We consider 12 crystals of space group I4/mcm. Their volume per atom and density were calculated at the PET-MAD-S 1.6 level with UPET and are listed in the table. The column for the mean atomic mass is derived from the formula rather than from the calculations.

\begin{tabular}{lrrr}
\hline
crystal & volume per atom (Å³) & density (g/cm³) & mean atomic mass (u) \\
\hline
Zr2Ni & 18.54 & 7.2 & 80.4 \\
Ta5Ge3 & 16.51 & 14.1 & 140.3 \\
AlTlSe2 & 26.52 & 6.1 & 97.3 \\
CsPbCl3 & 35.57 & 4.2 & 89.3 \\
CsPbBr3 & 40.65 & 4.7 & 116.0 \\
NaInTe2 & 31.37 & 5.2 & 98.3 \\
CaMoO3 & 11.83 & 5.2 & 36.8 \\
CsPbI3 & 49.22 & 4.9 & 144.2 \\
SrHfO3 & 13.65 & 7.6 & 62.8 \\
Ta2Ni & 15.33 & 15.2 & 140.2 \\
NaGaTe2 & 28.98 & 5.0 & 87.0 \\
CuIr2 & 13.62 & 18.2 & 149.3 \\
\hline
\end{tabular}

The density ranges from 4.2 g/cm³ for CsPbCl3 to 18.2 g/cm³ for CuIr2. As a rule, though not without exceptions, the crystals with the larger volumes per atom show the lower densities. Ta5Ge3 runs against this trend. Its volume per atom is larger than that of CaMoO3 (16.51 Å³ against 11.83 Å³), yet its density is higher (14.1 g/cm³ against 5.2 g/cm³). The higher density of Ta5Ge3 compared with CaMoO3, despite its larger volume per atom, follows from the mean atomic mass. The atoms of Ta5Ge3 weigh 140.3 u on average, those of CaMoO3 only 36.8 u, and since density is mean atomic mass over volume per atom, this outweighs the difference in volume. Taking only the 3 crystals that contain lead, the mean density comes to 4.6 g/cm³. Over all other entries it is 9.3 g/cm³. For CsPbCl3 4.2 g/cm³, CsPbBr3 4.7 g/cm³, CsPbI3 4.9 g/cm³, which varies one element down a group of the periodic table, each step raises the density.